**Films with (100) faces that contain oxygen and their calculated minimum direct gap, mean nearest-neighbour distance and ionisation energy**

Each of the 15 films with (100) faces that contain oxygen in the table was calculated with PBE using CP2K, and the columns give their minimum direct gap, mean nearest-neighbour distance and ionisation energy.

```
crystal         crystal structure                     film  minimum direct gap (eV)  mean nearest-neighbour distance (Å)  ionisation energy (eV)
SiO2(100)                P4_12_12                    5.0 Å                    6.632                                 1.64                    8.82
ScAl3O6(100)                    –  12 Å, Sc at the surface                    4.656                                 1.80                    6.64
SiGeO4(100)                  P2_1                    4.4 Å                    4.133                                 1.66                    8.43
ZrSiO4(100)                 I-4m2                    3.7 Å                    3.945                                 1.77                    7.43
HfO2(100)                P4_2/nmc                   16.0 Å                    3.885                                 2.04                    5.71
ZrHfO4(100)                  Pmmn                    3.6 Å                    3.828                                 1.99                    6.33
Al3GaO6(100)                    –  12 Å, Ga at the surface                    3.663                                 1.81                    7.22
ZrO2(100)                       –    7 Å, O at the surface                    3.658                                 2.03                    7.42
GeO2(100)                P4_12_12                    5.0 Å                    3.436                                 1.78                    8.42
LaTi2TaO8(100)              I-4m2                    7.1 Å                    3.166                                 1.87                    6.79
HfTiO4(100)                    C2                    7.3 Å                    3.050                                 1.88                    7.69
ScTaO4(100)                  Cmmm                    6.7 Å                    2.220                                 1.89                    7.03
TiO2(100)                P4_2/mnm                   13.9 Å                    2.176                                 1.87                    7.62
Zr3Se2O4(100)                   –   8 Å, Se at the surface                    2.082                                 2.34                    6.50
SnO2(100)                  rutile                   14.5 Å                    0.822                                 2.09                    8.09
```

There is a general tendency in the table for the minimum direct gap to be smaller when the mean nearest-neighbour distance is larger. HfO2(100) and TiO2(100) show that the rule can fail. The mean nearest-neighbour distance is larger for HfO2(100) (2.04 Å) than for TiO2(100) (1.87 Å), whereas the minimum direct gap is larger for HfO2(100) (3.885 eV) than for TiO2(100) (2.176 eV). Averaged over the 3 crystals that contain silicon, the minimum direct gap is 4.903 eV. For the remaining crystals the mean is 3.054 eV. The minimum direct gap ranges from 0.822 eV for SnO2(100) to 6.632 eV for SiO2(100).